Results for arsenic-doped crystals: distance to the site's neighbours, substitution energy and change in volume per atom

The table below lists the distance to the site's neighbours, substitution energy and change in volume per atom of 15 arsenic-doped crystals, all calculated with r2SCAN+D3(BJ) in the unnamed code.

| crystal | crystal structure | defect | mean distance to neighbours (Å) | substitution energy (eV) | change in volume (%) |
|---|---|---|---|---|---|
| In2SeS | R3m | As-doped, cell of 32 atoms | 2.579 | 1.9 | 0.2 |
| NbSe2 | P6_3/mmc | As-doped, cell of 24 atoms | 2.558 | 1.7 | −0.7 |
| TiTaMo2S8 | Pmm2 | As-doped, cell of 48 atoms | 2.676 | 2.2 | 0.2 |
| InSe | P6_3/mmc | As-doped, cell of 32 atoms | 2.582 | 1.8 | −0.4 |
| NbS2 | P6_3/mmc | As-doped, cell of 24 atoms | 2.570 | 1.9 | −0.7 |
| WSeS | P-6m2 | As-doped, cell of 24 atoms | 2.531 | 1.7 | −0.2 |
| Hf3Te4S2 | P3m1 | As-doped, cell of 36 atoms | 2.610 | 0.8 | −0.8 |
| TiMo3Te2Se6 | Imm2 | As-doped, cell of 24 atoms | 2.509 | 1.5 | −0.4 |
| Sb2S3 | C2/m | As-doped, cell of 30 atoms | 2.675 | 1.5 | −2.6 |
| AgBC4N4 | P-43m | As-doped, cell of 40 atoms | 1.645 | 2.3 | 3.0 |
| PtTe2 | CdI2 type | As-doped, cell of 27 atoms | 2.571 | 0.2 | −1.5 |
| Ga3Se2S | P3m1 | As-doped, cell of 36 atoms | 2.377 | 1.8 | −0.8 |
| NbW2MoS8 | Pmm2 | As-doped, cell of 48 atoms | 2.535 | 2.1 | 0.2 |
| HfSeS | P-3m1 | As-doped, cell of 48 atoms | 2.655 | 2.3 | −0.4 |
| BiSb3Te6 | P1 | As-doped, cell of 30 atoms | 3.015 | 0.9 | −2.3 |

- The substitution energy follows the change in volume per atom fairly well here. In most pairs of crystals, the one with the larger change in volume per atom also has the higher substitution energy.
- Look at As-doped In2SeS and As-doped HfSeS to see that the rule is not strict: As-doped In2SeS has a larger change in volume per atom (0.2 % against −0.4 %), but a lower substitution energy (1.9 eV against 2.3 eV).
- The mean substitution energy is 0.8 eV for the 4 crystals that contain tellurium and 1.9 eV for all other crystals in the table.

The defect energies in this report are for neutral defects, with atoms exchanged with the pure elements.